# Crystals of two elements: calculated mean nearest-neighbour distance, density and density of states near the Fermi level

The table below lists the mean nearest-neighbour distance, density and density of states near the Fermi level of 10 crystals of two elements, which I calculated with PBEsol in Quantum ESPRESSO.

```
crystal  structure  mean nearest-neighbour distance (Å)  density (g/cm³)  DOS within 0.2 eV of the Fermi level (states/eV per atom)
Li2Br3        R-3c                                 2.58              3.8                                                       1.03
CdSe     rock salt                                 2.82              7.1                                                       0.31
FeB           Pnma                                 1.95              7.2                                                       0.79
NbV      CsCl type                                 2.71              7.8                                                       1.78
Nb4C3          R3m                                 2.18              7.9                                                       0.44
ScAg4         I4/m                                 2.88              9.2                                                       0.35
Ag2O     CdI2 type                                 2.30              9.3                                                       0.63
NbMo5         Cmmm                                 2.70             10.2                                                       0.55
Ta3Al     P6_3/mmc                                 2.87             13.8                                                       1.31
Ta6W          Fmmm                                 2.79             17.4                                                       1.16
```

Of all the crystals in the table, NbV came out with the highest density of states near the Fermi level, 1.78 states/eV per atom, while CdSe came out with the lowest density of states near the Fermi level, 0.31 states/eV per atom. In this table the density and the density of states near the Fermi level showed no clear relation.